Crystals of space group P4/mmm that contain silicon: densities of states near the Fermi level

Listed below are 8 crystals of space group P4/mmm that contain silicon. Their densities of states near the Fermi level were calculated in Quantum ESPRESSO with r2SCAN. Before these calculations, all structures were relaxed with PBE. Mean atomic mass comes from the formula alone.

| crystal | DOS within 0.2 eV of the Fermi level (states/eV per atom) | mean atomic mass (u) |
|---|---|---|
| TiPtSi2 | 0.56 | 75 |
| IrRuSi4 | 0.54 | 68 |
| CoNiSi2 | 0.52 | 43 |
| Nb2SiC | 0.50 | 56 |
| TiPdSi2 | 0.46 | 53 |
| TiIrSi2 | 0.46 | 74 |
| TiNiSi2 | 0.44 | 41 |
| FeSi2 | 0.36 | 37 |

Crystals with a higher density of states near the Fermi level mostly have a higher mean atomic mass. For CoNiSi2 the density of states near the Fermi level is higher than for TiIrSi2 (0.52 states/eV per atom, 0.46 states/eV per atom), but the mean atomic mass is lower (43 u, 74 u).